### Densities of states near the Fermi level of crystals of two elements

For 15 crystals of two elements, densities of states near the Fermi level were calculated with PBE using VASP. The results are given below. Atomic positions and cell parameters were taken from a preceding PBEsol relaxation. The mean atomic mass follows from the chemical formula and is therefore not an output of the calculations.

| crystal | structure | mean atomic mass (u) | DOS within 0.2 eV of the Fermi level (states/eV per atom) |
|---|---|---|---|
| CdPt | R-3m | 154 | 0.521 |
| TaCu | R-3m | 122 | 0.758 |
| InSn | C222 | 117 | 0.494 |
| HfGe2 | Cmcm | 108 | 0.268 |
| CoSn2 | I4/mcm | 99 | 0.484 |
| Ni3Pt | Pmmm | 93 | 1.533 |
| Ge2Sn | P3m1 | 88 | 0.061 |
| AlIn | R-3m | 71 | 0.445 |
| TiGe2 | Fddd | 64 | 0.356 |
| TiGa | P4/mmm | 59 | 0.696 |
| MnCo | WC type | 57 | 1.311 |
| Ti2Ga | P6_3/mmc | 55 | 1.191 |
| NiSi | P2_13 | 43 | 0.328 |
| NbO2 | P4_2/mnm | 42 | 0.496 |
| VSi2 | P6_222 | 36 | 0.581 |

From these data, no systematic connection between density of states near the Fermi level and mean atomic mass can be stated. Averaged over the 3 crystals that contain germanium, the density of states near the Fermi level is 0.228 states/eV per atom. Averaged over the rest, it is 0.736 states/eV per atom.